For 15 crystals that contain boron, the band gaps were calculated with HSE06@PBE, using GPAW 26.7.0, and the results are collected in the table. The structures used here had been relaxed beforehand with a different method, r2SCAN. The mean atomic mass is given for reference and is obtained from the formula alone.

| crystal | structure | band gap (eV) | mean atomic mass (u) |
|---|---|---|---|
| In2BN3 | P6_3mc | 1.332 | 47.1 |
| B3As2P | Imm2 | 1.810 | 35.5 |
| AlB2Sb3 | C222_1 | 0.893 | 69.0 |
| GaBN2 | R3m | 4.178 | 27.1 |
| Al5BN6 | R3 | 5.873 | 19.1 |
| BSb | zinc blende | 1.238 | 66.3 |
| Al2BN3 | P3m1 | 5.730 | 17.8 |
| AlBN2 | P-4m2 | 3.993 | 16.5 |
| B2SbAs | Pm | 1.280 | 54.6 |
| LaB2BrO4 | P-1 | 6.013 | 38.1 |
| AlBAs2 | Cm | 1.138 | 46.9 |
| BP | wurtzite | 1.710 | 20.9 |
| B4PN3 | Cm | 1.772 | 14.5 |
| InBO3 | R-3c | 4.623 | 34.7 |
| Al3BAs2P2 | Pm | 1.395 | 37.9 |

As a rule, where the band gap is larger, the mean atomic mass is lower. The band gap of LaB2BrO4 is larger than that of B4PN3, 6.013 eV compared with 1.772 eV, and still its mean atomic mass is higher: 38.1 u for LaB2BrO4, 14.5 u for B4PN3. The band gap spans from 0.893 eV for AlB2Sb3 to 6.013 eV for LaB2BrO4. For the 3 crystals that contain antimony, the band gap averages 1.137 eV. The others average 3.297 eV.